We computed band gap and mean nearest-neighbour distance with PW91 in SIESTA 5.4.2 for 17 crystals that contain oxygen, and the table gives the results. The formula alone gives the mean atomic mass, so that column does not depend on the calculations.

<table>
<tr><th>crystal</th><th>mean atomic mass (u)</th><th>band gap (eV)</th><th>mean nearest-neighbour distance (Å)</th></tr>
<tr><td>Ta2O5 (I4/mmm)</td><td>63</td><td>1.567</td><td>1.9196</td></tr>
<tr><td>HfSnO4 (Pnc2)</td><td>60</td><td>2.447</td><td>2.0591</td></tr>
<tr><td>TaAgO3 (R-3c)</td><td>67</td><td>1.853</td><td>2.0958</td></tr>
<tr><td>ZnSiO3 (C2/m)</td><td>28</td><td>2.757</td><td>1.7824</td></tr>
<tr><td>Si2CO6 (C222)</td><td>18</td><td>5.941</td><td>1.4973</td></tr>
<tr><td>GeCO4 (Cc)</td><td>25</td><td>3.075</td><td>1.5351</td></tr>
<tr><td>ZrTi2SnO8 (Pmm2)</td><td>36</td><td>2.312</td><td>1.9890</td></tr>
<tr><td>TaO2 (rutile)</td><td>71</td><td>0.000</td><td>2.0231</td></tr>
<tr><td>TiGe2O6 (C222)</td><td>32</td><td>3.673</td><td>1.7778</td></tr>
<tr><td>Na6BrClO2 (Fm-3m)</td><td>29</td><td>2.049</td><td>2.4833</td></tr>
<tr><td>V3GaO6 (R3)</td><td>32</td><td>0.000</td><td>1.7605</td></tr>
<tr><td>BaAu2O4 (I4_1/a)</td><td>85</td><td>1.303</td><td>2.1470</td></tr>
<tr><td>MgZnO2 (Cmmm)</td><td>30</td><td>2.007</td><td>1.9728</td></tr>
<tr><td>Lu2O3 (C2/m)</td><td>80</td><td>3.915</td><td>2.2013</td></tr>
<tr><td>HfNbO4 (Pmmn)</td><td>56</td><td>0.000</td><td>2.0591</td></tr>
<tr><td>TaInAg2O5 (P4mm)</td><td>66</td><td>0.000</td><td>2.1165</td></tr>
<tr><td>NbW2O8 (Cmmm)</td><td>54</td><td>0.000</td><td>1.9507</td></tr>
</table>

The mean nearest-neighbour distance runs from 1.4973 Å for Si2CO6 up to 2.4833 Å for Na6BrClO2. The mean nearest-neighbour distance and the mean atomic mass move in the same direction for most of these crystals, with a larger mean nearest-neighbour distance generally meaning a higher mean atomic mass. Look at Na6BrClO2 and Ta2O5 to see that the rule is not strict: Na6BrClO2 has a larger mean nearest-neighbour distance (2.4833 Å against 1.9196 Å), but a lower mean atomic mass (29 u against 63 u). Although ZrTi2SnO8 and TaO2 share nearly the same mean nearest-neighbour distance, 1.9890 Å and 2.0231 Å, their mean atomic masses of 36 u and 71 u are clearly different.